## A table of mean nearest-neighbour distance and effective electron mass for crystals that contain mercury

What follows is a table of 7 crystals that contain mercury together with their mean nearest-neighbour distance and effective electron mass. The values are not measured but calculated, using PBEsol+D3 as implemented in SIESTA.

```
crystal,mean nearest-neighbour distance (Å),electron mass (mₑ)
Zn2HgSe2S (I-4m2),2.422,0.07
Ca2MgHgI2N2 (Cmm2),2.332,0.37
AlIn3Hg2Te8 (C2),2.747,0.08
In2HgS4 (I-4),2.492,0.14
Al3InHg2Te8 (C2),2.673,0.19
Zn2HgTe2Se (I-4m2),2.592,0.04
In2HgSe4 (I-4),2.617,0.06
```

No clear connection between the mean nearest-neighbour distance and the effective electron mass can be made out in this table. The effective electron masses range from 0.04 mₑ for Zn2HgTe2Se up to 0.37 mₑ for Ca2MgHgI2N2. Among the 3 crystals that contain selenium, the effective electron mass is 0.06 mₑ on average, while the remaining crystals give a mean of 0.20 mₑ.